The table below lists the longitudinal speed of sound, shear modulus and transverse speed of sound of 10 crystals that contain aluminium, which I calculated with PET-OMat-S in UPET.

```
crystal,longitudinal speed of sound (km/s),shear modulus (GPa),transverse speed of sound (km/s)
Ga3AlAs4 (Pm-3m),4.24,27,2.2
Zr6AlSn (Pm-3),4.72,40,2.5
AlCoCu (P3m1),5.51,53,2.8
AlIn2P3 (P3m1),5.34,35,3.0
Al5Ga3As5N3 (Cm),5.58,40,3.1
ZrAl2Cu (P4/nmm),5.66,51,3.2
AlInCo4B4 (Cmmm),6.32,72,3.2
Al2Cu (antifluorite),6.11,42,3.2
Al3Co (R-3m),6.52,51,3.6
InAlN2 (R-3m),7.26,118,4.2
```

In this set, the longitudinal speed of sound is highest for InAlN2 and lowest for Ga3AlAs4. Crystals with a higher longitudinal speed of sound tend to have a higher transverse speed of sound as well, although the trend is not without exceptions. This does not hold for AlCoCu and AlIn2P3. Although the longitudinal speed of sound of AlCoCu is higher (5.51 km/s compared with 5.34 km/s), its transverse speed of sound of 2.8 km/s is lower than the 3.0 km/s of AlIn2P3.